# Mean nearest-neighbour distance, minimum direct gap, electron affinity and ionisation energy computed for films with (001) faces that contain oxygen

What follows are calculated mean nearest-neighbour distance, minimum direct gap, electron affinity and ionisation energy for 12 films with (001) faces that contain oxygen. I did the calculations in VASP at the PBE level.

| crystal | crystal structure | film | mean nearest-neighbour distance (Å) | minimum direct gap (eV) | electron affinity (eV) | ionisation energy (eV) |
|---|---|---|---|---|---|---|
| MgWO4(001) | P2/c | 10.0 Å | 1.852 | 3.69 | 4.2 | 7.7 |
| ScTaO4(001) | P2/c | 10.3 Å | 1.942 | 3.30 | 3.4 | 6.7 |
| BaO2(001) | I4/mmm | 3.5 Å | 1.952 | 2.96 | 1.5 | 4.3 |
| TiGe2O6(001) | C2 | 5.9 Å | 1.715 | 2.83 | 5.0 | 7.8 |
| ZrTiO4(001) | P2_1 | 15.4 Å | 1.980 | 2.64 | 1.6 | 4.2 |
| MgZnO2(001) | – | 9 Å, Zn at the surface | 2.122 | 2.58 | 3.3 | 4.6 |
| CaO(001) | rock salt | 4.8 Å | 2.319 | 2.57 | 1.3 | 3.9 |
| TiO2(001) | Pbcn | 4.9 Å | 1.807 | 2.50 | 4.5 | 7.0 |
| GeO2(001) | – | 11 Å, O at the surface | 1.739 | 2.04 | 6.1 | 8.1 |
| AlGaO3(001) | C2/m | 5.6 Å | 1.888 | 2.00 | 5.3 | 7.0 |
| CdSnO3(001) | Pnma | 5.6 Å | 2.085 | 0.97 | 5.4 | 6.3 |
| SnO2(001) | Pbcn | 10.6 Å | 2.046 | 0.48 | 6.8 | 7.3 |

There is a loose tendency for crystals with a larger electron affinity to have a higher ionisation energy too. Compare CdSnO3(001) with MgWO4(001). The electron affinity of CdSnO3(001) is 5.4 eV, that of MgWO4(001) 4.2 eV, but the ionisation energy of CdSnO3(001), 6.3 eV, is lower than that of MgWO4(001), 7.7 eV. The spread in electron affinity is set by SnO2(001), at 6.8 eV, and CaO(001), at 1.3 eV.